A comparison of mean nearest-neighbour distance and formation energy in crystals that contain gallium

Using UPET with PET-OMAD-S, the mean nearest-neighbour distance and formation energy were calculated for 11 crystals that contain gallium, and the results are collected in the table below. The mean atomic mass is included for comparison. It is found from the formula rather than from the calculations.

| crystal | structure | mean atomic mass (u) | mean nearest-neighbour distance (Å) | formation energy (eV/atom) |
|---|---|---|---|---|
| GaAlN2 | Cm | 31.2 | 1.91 | −1.05 |
| Sc3GaInN5 | I4mm | 38.9 | 2.16 | −1.20 |
| Y2Sc2GaN5 | I4/mmm | 40.7 | 2.16 | −1.54 |
| Ga7BP8 | Pm | 46.7 | 2.23 | −0.35 |
| GaCuC | half-Heusler | 48.4 | 2.20 | 0.72 |
| AlGa3InAs5 | R3m | 72.6 | 2.47 | −0.29 |
| ScAlGaInSe6 | R3 | 73.0 | 2.58 | −0.81 |
| AlGaAu2S4 | I-4 | 77.4 | 2.33 | −0.48 |
| Ga2In3Sb4P | R3m | 100.2 | 2.63 | −0.10 |
| Ga2InBiAs2 | P3m1 | 102.2 | 2.52 | −0.12 |
| HfGaRh | P-62m | 117.0 | 2.64 | −0.84 |

HfGaRh has the largest mean nearest-neighbour distance in the table (2.64 Å), while the smallest mean nearest-neighbour distance belongs to GaAlN2 (1.91 Å). As a rough trend, the mean atomic mass is higher for crystals whose mean nearest-neighbour distance is larger. Ga7BP8 and GaCuC go against this tendency. Ga7BP8 has the larger mean nearest-neighbour distance of the two (2.23 Å against 2.20 Å), but its mean atomic mass (46.7 u) is lower than that of GaCuC (48.4 u).